We calculate the shear modulus, elastic constant C13 and longitudinal speed of sound of 9 crystals of space group I4/mmm with PET-MAD-S 1.6 in UPET 0.3.1, and the table below gives the results.

| crystal | shear modulus (GPa) | C13 (GPa) | longitudinal speed of sound (km/s) |
|---|---|---|---|
| Ti2VCN2 | 150.9 | 105 | 9.11 |
| Pd3Mo | 77.3 | 146 | 5.01 |
| YPd2Si2 | 56.8 | 109 | 5.40 |
| Zr2N2O | 38.7 | 112 | 6.77 |
| Na2MgF4 | 34.9 | 32 | 6.22 |
| K2MgF4 | 30.7 | 29 | 5.74 |
| Rb2MgF4 | 25.0 | 24 | 4.46 |
| SnPb4Se5 | 22.8 | 15 | 3.20 |
| Zn3Br4F2 | 14.5 | 19 | 3.71 |

- The longitudinal speed of sound ranges from 3.20 km/s for SnPb4Se5 to 9.11 km/s for Ti2VCN2.
- The longitudinal speed of sound tends to rise with the shear modulus: where the shear modulus is higher, the longitudinal speed of sound is mostly higher too.
- Pd3Mo and Na2MgF4 go against this tendency: Pd3Mo has the higher shear modulus (77.3 GPa against 34.9 GPa), yet its longitudinal speed of sound is lower, 5.01 km/s against 6.22 km/s.
- Down the group, the longitudinal speed of sound drops step by step: Na2MgF4 6.22 km/s, K2MgF4 5.74 km/s, Rb2MgF4 4.46 km/s.